# Exercise: comparing volume per atom and density across crystals of space group I-4

Here we look at 13 crystals of space group I-4. Their volume per atom and density were calculated with PET-OMat-S, using UPET 0.3.1, and are collected in the table. The mean atomic mass in the table is simply derived from the formula of each crystal.

```
crystal     mean atomic mass (u)  volume per atom (Å³)  density (g/cm³)
AlInCu2Se4                    73                 23.71              5.1
MnAlCdAgO4                    46                 14.19              5.4
In2AgAuS4                     83                 25.04              5.5
BeCu2SnSe4                    71                 22.09              5.4
Hf2NbGaO8                     54                 11.00              8.2
AlInCu2S4                     50                 20.15              4.1
In2CuAuTe4                   125                 32.79              6.3
InCu2BS4                      48                 17.77              4.4
CaLa4CdSe8                    96                 26.65              6.0
GaInHgSe4                    100                 28.60              5.8
AlGaIn2P4                     56                 23.43              4.0
Hg2GeSe4                     113                 28.34              6.6
MgCdSi2P4                     40                 21.42              3.1
```

The volume per atom ranges from 11.00 Å³ for Hf2NbGaO8 up to 32.79 Å³ for In2CuAuTe4. As a rule, the mean atomic mass and the volume per atom rise together here, although the rule need not hold for every pair. Not every pair follows this. Although Hf2NbGaO8 has a higher mean atomic mass than MgCdSi2P4 (54 u against 40 u), its volume per atom is smaller (11.00 Å³ against 21.42 Å³).